### Crystals that contain indium: calculated minimum optical phonon frequency and volume per atom

I ran PBEsol calculations in the unnamed plane-wave code for 18 crystals that contain indium, and the table gives the resulting minimum optical phonon frequency and volume per atom.

```
crystal,min. optical phonon at Γ (cm⁻¹),volume per atom (Å³)
AlIn5Sb6 (P3m1),23,33.70
AgInTe2 (I-42d),31,33.00
La4InTe3 (I4/mmm),52,32.95
In4I2BrCl (Cm),22,32.07
AlGa3InSb5 (R3m),29,29.87
In2SbP (P-4m2),47,29.76
Th2In (I4/mcm),61,29.36
NaIn2 (cubic Laves),28,27.09
LiIn2AgS4 (I-4),52,23.13
In7Au4Pd (P-43m),14,22.44
InAu4 (P-6m2),18,18.04
Ti2InC (P6_3/mmc),67,14.67
Lu3InN4 (C2/m),94,12.97
YIn4N5 (I4/mmm),82,12.96
ScInO3 (P6_3/mmc),69,12.72
Zn3AlInO6 (R3m),54,11.44
Sc2AlInO6 (R3),164,11.03
LiInO2 (I4_1/amd),127,10.90
```

The smallest volume per atom belonged to LiInO2 (10.90 Å³) and the largest volume per atom to AlIn5Sb6 (33.70 Å³). Crystals with a larger volume per atom mostly had a lower minimum optical phonon frequency. This did not hold for La4InTe3 compared with InAu4. With a larger volume per atom of 32.95 Å³ against 18.04 Å³, La4InTe3 still had a higher minimum optical phonon frequency, 52 cm⁻¹ against 18 cm⁻¹. The 4 crystals that contain oxygen had a mean volume per atom of 11.52 Å³, against 25.14 Å³ for the rest.